**Calculated surface energy and density of states near the Fermi level for films that contain aluminium**

The table lists surface energy and density of states near the Fermi level for 11 films that contain aluminium, calculated with PBE in VASP 6.6.1.

```
crystal         crystal structure    film  surface energy (J/m²)  DOS within 0.2 eV of the Fermi level (states/eV per atom)
Al5CoNi4(110)                P4/m  13.7 Å                   2.07                                                       0.55
AlRh(110)               CsCl type   4.2 Å                   1.95                                                       0.61
AlFe(110)               CsCl type   8.2 Å                   1.94                                                       0.95
TiAl2(001)               I4_1/amd  17.9 Å                   1.58                                                       0.45
AlPd2(010)                   Pnma   6.2 Å                   1.55                                                       0.46
TiAlCu2(110)                 P4mm  10.3 Å                   1.50                                                       0.76
Al3CuIr(11-20)               P3m1   8.4 Å                   1.48                                                       0.38
Al3NiCu(11-20)               P3m1   8.2 Å                   1.34                                                       0.33
Al4CoAg(11-20)               R-3m   8.3 Å                   1.19                                                       0.53
AlCu(11-20)                  R-3m   9.7 Å                   1.10                                                       0.40
Al2AgPd(110)              Heusler   8.9 Å                   0.81                                                       0.30
```

Where the density of states near the Fermi level is higher, the surface energy is mostly higher as well. AlFe(110) departs from this. Its density of states near the Fermi level is higher than that of Al5CoNi4(110) (0.95 states/eV per atom against 0.55 states/eV per atom), yet its surface energy is lower (1.94 J/m² against 2.07 J/m²). The tendency also fails for TiAlCu2(110) and TiAl2(001). With density of states near the Fermi level values of 0.76 states/eV per atom and 0.45 states/eV per atom, TiAlCu2(110) has the higher density of states near the Fermi level, yet its surface energy, 1.50 J/m², is lower than that of TiAl2(001), 1.58 J/m².